This report covers 15 films that contain oxygen. Their density of states near the Fermi level and work function were obtained from PBEsol calculations carried out with GPAW 26.7.0. The crystal structures were relaxed beforehand with PBE, a different method from the one used for these values.

```
crystal,crystal structure,film,DOS within 0.2 eV of the Fermi level (states/eV per atom),work function (eV)
Si2SeO3(100),–,"8 Å, Se at the surface",0.1,3.48
Sn3Se2O4(100),–,"7 Å, Se at the surface",0.2,4.72
Sr2CrO4(001),I4/mmm,19.1 Å,0.4,2.63
VO2(100),P4_2/mnm,4.6 Å,0.4,5.54
Ti2TeO3(100),–,"9 Å, Te at the surface",0.4,4.60
TiNbO4(100),–,"10 Å, O at the surface",0.4,5.06
Ir2SO3(100),–,"9 Å, S at the surface",0.5,5.39
Ti3Nb3Se2O10(100),–,"10 Å, Se at the surface",0.5,5.13
TaMoO4(001),P2_1/c,5.0 Å,0.5,5.28
LiO2(001),Pnnm,3.9 Å,0.6,4.22
MnO(110),–,"9 Å, Mn at the surface",0.6,3.56
CuO(101),P4_2/mmc,7.7 Å,0.7,5.10
Zr3SO2(110),–,"8 Å, O at the surface",0.9,2.74
IrO2(001),rutile,4.8 Å,1.1,4.92
Hf3O8(010),Cmmm,16.8 Å,1.3,6.83
```

Taken side by side, the work function and the density of states near the Fermi level of these crystals scatter without a clear pattern. The mean density of states near the Fermi level is 0.3 states/eV per atom among the 3 crystals that contain selenium and 0.7 states/eV per atom among the rest.